# Computed net spin moments per atom of selected crystals of space group P-4m2

Calculations were carried out with VASP at the HSE06 level for 8 crystals of space group P-4m2. The net spin moments per atom obtained are listed below. Structural relaxation had been performed with PBEsol before the calculations reported here. The column for the mean atomic mass is given by the formula and does not depend on the calculations.

| crystal | mean atomic mass (u) | net moment per atom (μB) |
|---|---|---|
| MgMnTe2 | 83.6 | 1.250 |
| Mn3PtN | 74.8 | 0.000 |
| KVCuN2 | 36.3 | 0.200 |
| HfMoN2F2 | 56.7 | 0.333 |
| MgMn3Te4 | 87.4 | 0.000 |
| RbVCuN2 | 45.6 | 0.200 |
| VGe2Sn | 78.7 | 0.250 |
| TaVO4 | 49.3 | 0.333 |

The net spin moment per atom and the mean atomic mass appear to be unrelated within this set.